Crystals of space group R3m: minimum direct gaps

The table lists the minimum direct gaps of 6 crystals of space group R3m, calculated with MS2 in VASP. All structures used here had previously been relaxed with rev-vdW-DF2. Unlike the other columns, the mean atomic mass is not calculated but taken from the formula of each crystal.

```json
[
  {"crystal": "SnBiSbTe4", "mean atomic mass (u)": 137, "minimum direct gap (eV)": 0.257},
  {"crystal": "Sc2TeSe2", "mean atomic mass (u)": 75, "minimum direct gap (eV)": 1.312},
  {"crystal": "Sb2TeSe2", "mean atomic mass (u)": 106, "minimum direct gap (eV)": 0.351},
  {"crystal": "Ge4SnTe4S", "mean atomic mass (u)": 95, "minimum direct gap (eV)": 0.610},
  {"crystal": "GeBi2Te4", "mean atomic mass (u)": 143, "minimum direct gap (eV)": 0.352},
  {"crystal": "InPO3", "mean atomic mass (u)": 39, "minimum direct gap (eV)": 1.515}
]
```

On the whole, the crystals whose mean atomic mass is higher are those whose minimum direct gap is smaller. GeBi2Te4 and SnBiSbTe4 go against this tendency. The mean atomic mass of GeBi2Te4 is higher (143 u against 137 u), while its minimum direct gap is larger: 0.352 eV against 0.257 eV. The minimum direct gap ranges from 0.257 eV for SnBiSbTe4 to 1.515 eV for InPO3.